**Computed mean nearest-neighbour distance, bulk modulus and shear modulus of crystals of space group Pmma**

The table lists mean nearest-neighbour distance, bulk modulus and shear modulus for 17 crystals of space group Pmma, calculated at the SevenNet-l3i5 level with SevenNet 0.13.0.

```
crystal,mean nearest-neighbour distance (Å),bulk modulus (GPa),shear modulus (GPa)
TaNbN2,2.22,324.72,161
TaNbC2,2.25,309.47,148
Sr2SiGeO6,2.02,180.89,115
PtW,2.75,295.20,73
Fe2CoNi,2.46,220.34,68
HfCoSi2,2.43,149.11,63
HfRuSi2,2.54,147.25,56
ZnCdSnO4,2.06,133.73,47
Ni2CuGe2,2.44,142.32,44
MnCoTe2,2.58,129.64,41
HfPdSi2,2.57,118.91,40
TaNbP2,2.52,160.37,40
YScAl4,2.87,81.06,38
CrFeTe2,2.72,50.47,34
CaScAl4,2.88,65.42,32
TiSiO4,1.69,108.39,27
GeSn,2.59,52.78,14
```

TaNbN2 has the highest shear modulus in the table (161 GPa), and GeSn has the lowest shear modulus (14 GPa). In general, the shear modulus is higher where the bulk modulus is higher. The tendency does not hold for TaNbP2 and ZnCdSnO4. With a higher bulk modulus (160.37 GPa against 133.73 GPa), TaNbP2 still has a lower shear modulus (40 GPa against 47 GPa). The 3 crystals that contain niobium have a mean shear modulus of 116 GPa, the others one of 49 GPa.